### Elastic constant C13 and Poisson's ratio of crystals that contain strontium

For 12 crystals that contain strontium, the elastic constant C13 and Poisson's ratio were calculated with r2SCAN in the unnamed code and are given in the table.

| crystal | structure | C13 (GPa) | Poisson's ratio |
|---|---|---|---|
| SrPdGe3 | I4mm | 61.0 | 0.316 |
| BaSrMn2F12 | R-3m | 34.5 | 0.305 |
| Sr3Zr2RuO9 | P-3m1 | 127.7 | 0.305 |
| SrMnWO6 | P312 | 62.5 | 0.304 |
| Sr3TaGa3Si2O14 | P321 | 75.9 | 0.293 |
| SrNiCl6 | R-3m | 21.3 | 0.281 |
| Sr2Ti2O5 | P4/mmm | 75.0 | 0.254 |
| BaSrBiCl | P4/mmm | 5.8 | 0.246 |
| BaSrSbCl | P4/mmm | 6.2 | 0.245 |
| BaSrPCl | P4/mmm | 9.6 | 0.243 |
| BaSrAsCl | P4/mmm | 8.6 | 0.242 |
| SrCaS2 | P4/mmm | 21.0 | 0.222 |

The highest Poisson's ratio in the table belongs to SrPdGe3 (0.316), the lowest to SrCaS2 (0.222). The tendency is clear but not strict: a higher Poisson's ratio usually means a higher elastic constant C13. BaSrBiCl and SrCaS2 do not fit. The Poisson's ratio is higher for BaSrBiCl (0.246 against 0.222), while the elastic constant C13 of BaSrBiCl is lower (5.8 GPa against 21.0 GPa). For the 5 crystals that contain chlorine, the mean Poisson's ratio is 0.251, against 0.286 for the others. Compare Sr3Zr2RuO9 and SrMnWO6: Poisson's ratio 0.305 and 0.304, elastic constant C13 127.7 GPa and 62.5 GPa. Similar in one, clearly apart in the other.